Calculations with PBEsol, carried out in the unnamed plane-wave code, provide the effective electron mass and mean nearest-neighbour distance of the 7 crystals that contain carbon listed in the table below. Unlike the other columns, the mean atomic mass is not calculated but is determined by the formula alone.

| crystal | structure | electron mass (mₑ) | mean atomic mass (u) | mean nearest-neighbour distance (Å) |
|---|---|---|---|---|
| Mg3BeC2 | Pn-3m | 0.26 | 17.66 | 2.2532 |
| MgZnC2N4 | P2/m | 0.60 | 21.22 | 1.4670 |
| Si7GeC8 | P3m1 | 0.36 | 22.83 | 1.8911 |
| GaCuC2O6 | R-3 | 0.83 | 25.33 | 1.4540 |
| Si7SnC8 | P3m1 | 0.38 | 25.71 | 1.8954 |
| CdHgC2N4 | P-3m1 | 0.97 | 49.13 | 1.5219 |
| SiSn5C6 | P31m | 0.17 | 57.81 | 2.0487 |

A tendency can be observed for the effective electron mass to be smaller in crystals whose mean nearest-neighbour distance is larger, though not without exceptions. Mg3BeC2 departs from this tendency: its mean nearest-neighbour distance is larger than that of SiSn5C6 (2.2532 Å against 2.0487 Å), yet its effective electron mass is larger (0.26 mₑ against 0.17 mₑ).